### Table: mean nearest-neighbour distance and maximum zone-centre phonon frequency without LO shift of crystals that contain silver

Below: mean nearest-neighbour distance and maximum zone-centre phonon frequency without LO shift for 9 crystals that contain silver, as calculated with r2SCAN in GPAW 26.7.0.

| crystal | mean nearest-neighbour distance (Å) | max. phonon at Γ, no LO shift (cm⁻¹) |
|---|---|---|
| LaAg (CsCl type) | 3.306 | 96 |
| GaAg (CsCl type) | 2.824 | 114 |
| LaAg2 (P6/mmm) | 2.961 | 151 |
| AgW (CsCl type) | 2.769 | 159 |
| CuAg (CsCl type) | 2.660 | 190 |
| LiAg2 (P6/mmm) | 2.727 | 226 |
| NbAg3Te3Se (R3m) | 2.617 | 279 |
| CuAgS (Cmcm) | 2.325 | 302 |
| Mg2AlAgSe4 (I-42m) | 2.475 | 357 |

In most cases, a crystal with a higher maximum zone-centre phonon frequency without LO shift showed a smaller mean nearest-neighbour distance. One case ran the other way: LaAg2, with the higher maximum zone-centre phonon frequency without LO shift (151 cm⁻¹ against 114 cm⁻¹ for GaAg), had a mean nearest-neighbour distance of 2.961 Å, larger than the 2.824 Å of GaAg. Mg2AlAgSe4 came out with the highest maximum zone-centre phonon frequency without LO shift (357 cm⁻¹), while LaAg had the lowest maximum zone-centre phonon frequency without LO shift (96 cm⁻¹).